A table of distance to the site's neighbours and change in volume per atom for point defects in crystals that contain silver

Using UPET with PET-OMat-S, the distance to the site's neighbours and change in volume per atom of 13 point defects in crystals that contain silver were calculated, and they are listed in the following table.

\begin{tabular}{lrrrr}
\hline
crystal & crystal structure & defect & mean distance to neighbours (Å) & change in volume (\%) \\
\hline
In4CuAg & I422 & 25\% Mg & 2.943 & 1.47 \\
AgCl & R-3m & Zn-doped, −3\% biaxial strain in the (111) plane, cell of 32 atoms & 2.511 & 0.54 \\
Ag5HgSn2 & Pm & 10\% Pb & 3.217 & 5.17 \\
NaLi2AgS2 & P-4m2 & Cd-doped, cell of 24 atoms & 2.766 & 3.08 \\
Ag3Sn & Pmmn & Zn-doped, cell of 32 atoms & 2.995 & -0.11 \\
AgGaS2 & I-42d & 12.5\% Zn & 2.431 & -0.76 \\
TaAgS3 & Cmcm & 16.7\% P & 2.502 & -0.29 \\
Ca2In8Ag & P4/mmm & Zn-doped, cell of 44 atoms & 3.283 & -0.83 \\
Al6CuAg & Pmmm & Ni-doped, cell of 32 atoms & 2.720 & -0.61 \\
Ag5Hg & P3m1 & 2.5\% Au & 2.961 & -0.01 \\
InAgSe2 & I-42d & 12.5\% Zn & 2.546 & -0.58 \\
Cu7Ag2Au3 & P-4m2 & 7.14\% Mn & 2.779 & 0.92 \\
AgAu & R-3m & 25\% Zn & 2.912 & -2.12 \\
\hline
\end{tabular}

Among these crystals, the change in volume per atom is largest for Ag5HgSn2 with 10% Pb (5.17 %) and smallest for AgAu with 25% Zn (-2.12 %). Comparing the distance to the site's neighbours with the change in volume per atom across the table reveals no clear pattern. In4CuAg with 25% Mg and AgAu with 25% Zn have nearly the same distance to the site's neighbours (2.943 Å and 2.912 Å) but clearly different changes in volume per atom (1.47 % and -2.12 %).